Tabulated formation energy and volume per atom for crystals of space group P-43m

Here we turn to 11 crystals of space group P-43m. Their formation energy and volume per atom, as listed in the table, come from calculations with MACE-MPA-0 performed in MACE.

```
crystal,formation energy (eV/atom),volume per atom (Å³)
TiGe3O8,-1.688,9.3
Zr3TiO8,-3.411,11.3
Ga4PN3,-0.274,13.8
V4Ni4Si3Sn,-0.223,14.5
Li8Ag4Bi3Sb,-0.388,19.4
ZrTi3Pd4Sn4,-0.601,20.4
Ag4SO,-0.162,22.5
Al3BSb4,0.052,27.0
Na3CuCl4,-1.502,27.8
Na3CuBr4,-1.314,32.7
Na3CuI4,-1.063,41.0
```

Of the crystals listed, Al3BSb4 has the highest formation energy, at 0.052 eV/atom, and Zr3TiO8 the lowest, at -3.411 eV/atom. No clear relation between formation energy and volume per atom emerges from this table. Along Na3CuCl4 -1.502 eV/atom, Na3CuBr4 -1.314 eV/atom, Na3CuI4 -1.063 eV/atom, where only one element changes as one goes down its group, the formation energy grows from each member to the next. Averaged over the 3 crystals that contain titanium, the formation energy is -1.900 eV/atom, whereas the others average -0.609 eV/atom.